For 9 crystals of three elements, the volume per atom and minimum optical phonon frequency were calculated at the rev-vdW-DF2 level in VASP 6.6.1. The results are tabulated below.

```
crystal   structure  volume per atom (Å³)  min. optical phonon at Γ (cm⁻¹)
AlB4N5           Cm                  9.25                            124.5
P2Te2Se        R-3m                 24.28                             60.9
Ga2TeS          R3m                 26.24                             57.3
TiTaS4        P-3m1                 18.87                             36.2
MgSnO3          R3m                 13.95                             36.0
V2Sn3O8          C2                 15.47                             25.9
Bi2SeO2         R3m                 20.13                            -29.9
GeSnS2         P4mm                 23.20                            -66.5
Lu2Ge2O5      P-3m1                 14.07                           -179.8
```

The volume per atom and the minimum optical phonon frequency appeared unrelated for this set.

In the phonon table, imaginary frequencies were recorded as negative values. Any such value indicated that the structure was not stable in the form calculated.